# Films that contain oxygen: ionisation energy, surface energy and minimum direct gap

Calculations with LDA in VASP provide the ionisation energy, surface energy and minimum direct gap of 16 films that contain oxygen, which are given in the table below.

```
crystal           crystal structure    film  ionisation energy (eV)  surface energy (J/m²)  minimum direct gap (eV)
ScAlCu2O4(11-20)              P-3m1   6.0 Å                     4.7                  1.178                    1.862
BaCO3(001)                     Pnma   4.4 Å                     4.8                  0.618                    3.700
ZrSO(001)                     P2_13   8.5 Å                     5.0                  1.706                    2.106
MgSiO3(10-11)                   R-3   7.8 Å                     5.8                  2.082                    3.304
La2O3(0001)                   P-3m1   5.9 Å                     5.8                  0.923                    4.032
CdO(10-10)                 wurtzite   9.3 Å                     5.9                  0.975                    0.306
LiGaO2(11-20)                  R-3m   5.8 Å                     6.3                  1.829                    2.535
InGaZnO4(11-20)                 R3m   6.6 Å                     6.6                  1.291                    1.779
ScInO3(11-20)                   R3c   8.0 Å                     6.8                  1.557                    2.305
SnO2(100)                  I4_1/amd   6.0 Å                     6.8                  1.276                    1.372
MgSnO3(11-20)                   R-3  10.5 Å                     7.1                  1.846                    1.398
SiGeN2O(100)                   P2_1   4.8 Å                     7.2                  1.892                    2.932
NaNbO3(11-20)                   R3c   8.1 Å                     7.5                  1.290                    2.911
Sc2Si2O7(110)                  C2/m  15.1 Å                     7.5                  1.173                    4.219
HfSnO4(100)                    Cmmm  10.1 Å                     7.5                  1.316                    1.261
SnSiO4(010)                    Cmmm  12.8 Å                     7.6                  1.470                    1.694
```

For this set, the surface energy and the ionisation energy appear to be unrelated. Of the crystals listed, MgSiO3(10-11) has the highest surface energy, 2.082 J/m², and BaCO3(001) the lowest, 0.618 J/m².